All entries in the table below, the outward shift of the neighbours and maximum shift of a host atom of 7 point defects in crystals that contain titanium, are results of calculations with LDA performed in Quantum ESPRESSO.

```
crystal     crystal structure                                      defect  mean outward shift of neighbours (Å)  max. shift of a host atom (Å)
ZrTi2Pb3O9               P4mm  Ti vacancy (site 1 of 2), cell of 29 atoms                                  0.12                          0.317
TiBrCl                 P4/nmm         Ti-on-Br antisite, cell of 24 atoms                                  0.06                          0.493
TiSiO4                   Cmmm                Si vacancy, cell of 23 atoms                                  0.22                          0.420
SrTiO3       cubic perovskite                Sr vacancy, cell of 34 atoms                                  0.08                          0.100
TiAlRu2               Heusler         Al-on-Ru antisite, cell of 32 atoms                                  0.08                          0.085
Hf3TiO8                 I-42m  Hf vacancy (4-fold site), cell of 23 atoms                                  0.26                          0.396
TiIrRu2O8                Cmm2   O vacancy (site 3 of 4), cell of 23 atoms                                 -0.14                          0.198
```

No clear connection between the outward shift of the neighbours and the maximum shift of a host atom emerges from these data. In this set, no crystal exceeds the Hf vacancy in Hf3TiO8 in outward shift of the neighbours (0.26 Å), and none falls below the O vacancy in TiIrRu2O8 (-0.14 Å).